# Band gaps of crystals that contain gallium

The table lists the band gaps of 7 crystals that contain gallium, calculated with G0W0@LDA in ABINIT 10.8.3. The crystal structures were relaxed beforehand with PBEsol. The mean atomic mass is not a calculated result. It follows from the formula.

| crystal | structure | mean atomic mass (u) | band gap (eV) |
|---|---|---|---|
| GaAlN2 | P3m1 | 31.18 | 4.4 |
| NbGaO4 | Cmmm | 37.77 | 3.1 |
| Al2GaP3 | P3m1 | 36.10 | 2.3 |
| Sc2GaN3 | P-3m1 | 33.61 | 1.9 |
| Ga2AsP | P-4m2 | 61.34 | 1.6 |
| GaAs | zinc blende | 72.32 | 1.0 |
| SrGaSnH | P3m1 | 69.27 | 0.8 |

Mean atomic mass and band gap tend to move in opposite directions in this table. An exception: NbGaO4, with mean atomic mass 37.77 u, has a band gap of 3.1 eV, while Sc2GaN3, with mean atomic mass 33.61 u, has 1.9 eV. So NbGaO4 has the higher mean atomic mass, but its band gap is larger. The largest band gap in the table belongs to GaAlN2 (4.4 eV), the smallest to SrGaSnH (0.8 eV).